### Computed density and volume per atom, crystals of three elements

The table lists the density and volume per atom of 14 crystals of three elements, calculated with PBE in VASP 6.6.1. The mean atomic mass is not a calculated result. It follows from the formula.

\begin{tabular}{lrrrr}
\hline
crystal & structure & density (g/cm³) & mean atomic mass (u) & volume per atom (Å³) \\
\hline
MgZnO2 & Pmc2\_1 & 4.1 & 30.4 & 12.3 \\
TaCo4Mo & F-43m & 11.5 & 85.4 & 12.3 \\
Hf3WO8 & Cmmm & 9.4 & 70.6 & 12.4 \\
RbBF4 & P4/mbm & 3.7 & 28.7 & 12.8 \\
AlCu3Pt & R3m & 10.1 & 82.5 & 13.5 \\
TiCo2Sn & Heusler & 8.4 & 71.1 & 14.1 \\
PbZrO3 & I4/mcm & 8.0 & 69.3 & 14.4 \\
CuAg2Ir3 & P3m1 & 15.6 & 142.7 & 15.2 \\
Zr4AlC3 & P6\_3/mmc & 5.8 & 53.5 & 15.3 \\
GaMo6Sb & Pm-3 & 9.9 & 95.9 & 16.0 \\
NiRuBi2 & P-3m1 & 11.6 & 144.4 & 20.6 \\
HfSnS4 & I-4m2 & 4.5 & 70.9 & 26.0 \\
RbNaAu2 & Heusler & 6.9 & 125.6 & 30.2 \\
CsKBr2 & P4/mmm & 3.6 & 83.0 & 38.3 \\
\hline
\end{tabular}

Of these, CuAg2Ir3 has the highest density (15.6 g/cm³) and CsKBr2 the lowest density (3.6 g/cm³). As a tendency, the density is higher where the mean atomic mass is higher.

Compare CsKBr2 and PbZrO3: CsKBr2 has the higher mean atomic mass (83.0 u, 69.3 u), but the lower density (3.6 g/cm³, 8.0 g/cm³). CsKBr2 has the heavier atoms yet is the less dense of the two. The reason is that they take up more room: the volume per atom is 38.3 Å³ for CsKBr2 against 14.4 Å³ for PbZrO3. A near-equal mean atomic mass (70.6 u against 70.9 u) does not give Hf3WO8 and HfSnS4 a similar density. It is 9.4 g/cm³ for Hf3WO8 and 4.5 g/cm³ for HfSnS4.